Results for crystals of two elements: minimum direct gaps

In this round I calculated minimum direct gaps for 10 crystals of two elements using VASP with TM, and I list the values here. The crystal structures used here had already been relaxed with HSE06+D3 before I ran these calculations. Unlike the other columns, the mean atomic mass needs no calculation beyond the formula.

```
crystal          minimum direct gap (eV)  mean atomic mass (u)
CO2 (R-3c)                         6.666                    15
RuO4 (C2/c)                        2.811                    33
CS14 (R-3m)                        2.794                    31
GeI3 (R-3)                         2.253                   113
MoS2 (P6_3/mmc)                    1.740                    53
Sb2S3 (Pnma)                       1.442                    68
GaSe (P-6m2)                       1.300                    74
SbS2 (C2/m)                        0.928                    62
InSe (P6_3/mmc)                    0.752                    97
In2Se3 (P-3m1)                     0.743                    93
```

Among these results, In2Se3 has the smallest minimum direct gap (0.743 eV) and CO2 the largest minimum direct gap (6.666 eV). I see a general tendency for a higher mean atomic mass to go with a smaller minimum direct gap. The trend does not hold for GeI3 and SbS2. Although the mean atomic mass of GeI3 is higher (113 u compared with 62 u), its minimum direct gap of 2.253 eV is larger than the 0.928 eV of SbS2. The 3 crystals that contain selenium have a mean minimum direct gap of 0.932 eV, while the others average 2.662 eV.